**Calculated shear modulus, elastic constant C12 and elastic constant C11 of crystals that contain barium**

For 7 crystals that contain barium, the shear modulus, elastic constant C12 and elastic constant C11 were calculated in UPET at the PET-OMAD-S+D3(BJ) level and are listed below.

| crystal | structure | shear modulus (GPa) | C12 (GPa) | C11 (GPa) |
|---|---|---|---|---|
| BaTiO3 | cubic perovskite | 117.6 | 109.0 | 315.98 |
| BaSnO3 | cubic perovskite | 100.7 | 87.6 | 299.56 |
| BaHfS3 | P4mm | 47.9 | 32.7 | 185.34 |
| BaNa2S2 | P-3m1 | 21.2 | 25.1 | 67.14 |
| BaAg2S2 | P-3m1 | 18.6 | 50.9 | 104.20 |
| K2BaS2 | P-3m1 | 13.1 | 22.9 | 50.41 |
| BaCl2 | fluorite | 8.0 | 26.9 | 53.16 |

Where elastic constant C11 is higher, elastic constant C12 is usually higher too. Against the tendency, BaHfS3 shows a higher elastic constant C11 than BaAg2S2 (185.34 GPa vs. 104.20 GPa), while its elastic constant C12 is lower (32.7 GPa vs. 50.9 GPa). Splitting the table, the 4 crystals that contain sulfur average 32.9 GPa in elastic constant C12, while the remaining ones average 74.5 GPa.